**Computed values of formation energy, density and volume per atom for crystals that contain indium**

In the following table I have gathered the formation energy, density and volume per atom of 9 crystals that contain indium, which were obtained from PBEsol calculations carried out in the unnamed code. The mean atomic mass in the table is not a result of the calculations, since it follows directly from the chemical formula.

| crystal | formation energy (eV/atom) | density (g/cm³) | volume per atom (Å³) | mean atomic mass (u) |
|---|---|---|---|---|
| Al9In3S14 (Pm) | -0.8129 | 3.43 | 19.28 | 39.9 |
| AlInS2O (C2) | -1.1955 | 4.56 | 16.16 | 44.4 |
| GaInSb2 (P-4m2) | -0.0824 | 5.64 | 31.52 | 107.0 |
| SrMgInAg (I4/mmm) | -0.2055 | 5.64 | 24.61 | 83.7 |
| MgIn2 (Cmmm) | -0.0423 | 5.87 | 23.93 | 84.6 |
| Sr2MgIn3Ag2 (I4mm) | -0.2294 | 6.38 | 24.70 | 95.0 |
| In3Ni (P6_3/mmc) | 0.1179 | 7.29 | 22.97 | 100.8 |
| Lu3Ga4InO12 (R3) | -2.3788 | 7.83 | 11.78 | 55.5 |
| InAu6Bi5 (R32) | -0.0850 | 13.19 | 24.56 | 195.1 |

At 31.52 Å³, the volume per atom of GaInSb2 is the largest in the table, whereas Lu3Ga4InO12 has the smallest volume per atom, with 11.78 Å³. Crystals with a higher mean atomic mass tend to have a larger volume per atom as well, although this is a general tendency and not a strict rule.

An example that breaks the trend is In3Ni, whose mean atomic mass of 100.8 u is higher than the 83.7 u of SrMgInAg, but whose volume per atom of 22.97 Å³ is smaller than the 24.61 Å³ of SrMgInAg. The same kind of deviation also appears for Lu3Ga4InO12 and Al9In3S14. Although Lu3Ga4InO12 has the higher mean atomic mass, with 55.5 u compared to 39.9 u for Al9In3S14, its volume per atom is smaller, at 11.78 Å³ against 19.28 Å³. Calculations like these do not establish whether all of the crystals can be made in practice, and some of them exist only on paper.